We calculate the band gap on the k-point mesh and lattice parameter a of 12 crystals of space group P6_3cm with PBE+U in VASP 6.6.1 and collect the values in the table below. Gaps under 0.1 eV are given as zero. The formula alone fixes the mean atomic mass, so it is not a calculated result.

| crystal | gap on the k-point mesh (eV) | mean atomic mass (u) | a (Å) |
|---|---|---|---|
| Li8CrO6 | 2.29 | 13.6 | 5.55 |
| Na3Li5CrO6 | 2.22 | 16.8 | 5.76 |
| LuMnO3 | 1.28 | 55.6 | 6.08 |
| ErMnO3 | 1.25 | 54.0 | 6.16 |
| Sc2V3InO9 | 1.24 | 33.4 | 5.89 |
| Li5CrAg3O6 | 1.11 | 33.8 | 5.65 |
| Na8MnO6 | 0.81 | 22.3 | 6.34 |
| Gd2GaTc | 0.00 | 120.3 | 8.02 |
| HoMnO3 | 0.00 | 53.6 | 6.19 |
| Gd2InRu | 0.00 | 132.6 | 8.37 |
| Mn3Cr2InO9 | 0.00 | 35.2 | 5.83 |
| Cs2Rb6VO6 | 0.00 | 61.7 | 7.30 |

Nearly equal lattice parameters a, 6.08 Å for LuMnO3 and 6.19 Å for HoMnO3, come with band gaps on the k-point mesh that differ clearly, 1.28 eV and 0.00 eV. Crystals with a larger lattice parameter a mostly have a smaller band gap on the k-point mesh.

LuMnO3 and Li5CrAg3O6 go against this tendency: LuMnO3 has the larger lattice parameter a (6.08 Å against 5.65 Å), yet its band gap on the k-point mesh is larger (1.28 eV against 1.11 eV). The mean band gap on the k-point mesh is 1.87 eV for the 3 crystals that contain lithium and 0.51 eV for all others.